Tabulated are calculated change in volume per atom and distance to the site's neighbours (PET-OMat-S, UPET) for 19 point defects in crystals that contain niobium.

| crystal | crystal structure | defect | change in volume (%) | mean distance to neighbours (Å) |
|---|---|---|---|---|
| Nb2W2Mo | Cm | 16.7% Zr | 1.15 | 2.85 |
| TaNbC2 | P-6m2 | 6.25% P, +1.5% biaxial strain in the (0001) plane | 1.45 | 2.43 |
| TaNbO5 | Pmm2 | Zr-doped, cell of 28 atoms | 2.00 | 2.18 |
| NbAlNi2 | Heusler | Zr-doped, cell of 32 atoms | 0.79 | 2.66 |
| Hf2TiNbN4 | P2/m | Bi-doped, cell of 32 atoms | 2.87 | 2.37 |
| TiNbGe4 | F222 | 16.7% Ta | -0.04 | 2.82 |
| NbCrO4 | I-4m2 | 12.5% N | -0.42 | 1.97 |
| K2TaNbO6 | P4mm | Ru-doped, cell of 40 atoms | -1.14 | 2.00 |
| NbAu2 | P6/mmm | Zr-doped, cell of 27 atoms | 0.83 | 3.02 |
| Ti7NbSi8 | Pmmm | Hf-doped, cell of 32 atoms | 1.91 | 2.88 |
| LiNb3O8 | Cmcm | Pb-doped, cell of 48 atoms | -0.39 | 2.34 |
| Nb4AsP3 | C2 | 16.7% Si | 0.75 | 2.62 |
| NaNbO3 | R3c | N-doped, cell of 30 atoms | 0.66 | 1.92 |
| NbSi3C4 | P3m1 | V-doped, cell of 32 atoms | -1.52 | 1.98 |
| La3NbO7 | Pnma | Eu-doped, cell of 44 atoms | -0.20 | 2.46 |
| NbAs | I4_1md | P-doped, cell of 36 atoms | -0.54 | 2.59 |
| Nb6AlIn | Pm-3 | 16.7% Ta | 0.04 | 3.05 |
| Ta3Nb3C2N | P3 | 25% S | 4.20 | 2.36 |
| NbIr3 | Cu3Au type | 8.33% Co | -1.47 | 2.74 |

Extremes of change in volume per atom: Ta3Nb3C2N with 25% S at 4.20 % and V-doped NbSi3C4 at -1.52 %. Here the distance to the site's neighbours does not follow the change in volume per atom in any evident way. A mean change in volume per atom of 1.63 % holds for the 4 crystals that contain tantalum, compared with 0.29 % for the others.